**Computed c-axis lattice thermal conductivity at 300 K and elastic constant C11 of crystals of space group I-4m2**

The following table gives calculated c-axis lattice thermal conductivity at 300 K and elastic constant C11 for 12 crystals of space group I-4m2. The calculations used PET-MAD-S 1.6 as implemented in UPET.

```
crystal,c-axis lattice thermal conductivity at 300 K (W/(m K)),C11 (GPa)
AlB2N3,138,670.82
AlIn2N3,54,287.43
Zn3Cd2SeS4,3,104.66
Cd3SeS2,7,81.79
Al2GaN3,89,402.16
GaIn2SbAs2,7,92.17
MgZn4Te5,12,78.59
Al3AsP2,41,143.51
AlGa2N3,91,389.67
MgZn4O5,26,220.37
MgZn4S5,14,123.28
Mg3SeS2,13,87.15
```

Of all entries, the highest elastic constant C11 belongs to AlB2N3 (670.82 GPa) and the lowest elastic constant C11 to MgZn4Te5 (78.59 GPa). On the whole, the elastic constant C11 increases with the c-axis lattice thermal conductivity at 300 K, though the trend admits exceptions. Take MgZn4Te5 and Zn3Cd2SeS4. The c-axis lattice thermal conductivity at 300 K of MgZn4Te5 is higher, 12 W/(m K) against 3 W/(m K), but its elastic constant C11, 78.59 GPa, is lower than that of Zn3Cd2SeS4, 104.66 GPa. The 4 crystals that contain nitrogen have a mean elastic constant C11 of 437.52 GPa. For the others, the mean is 116.44 GPa.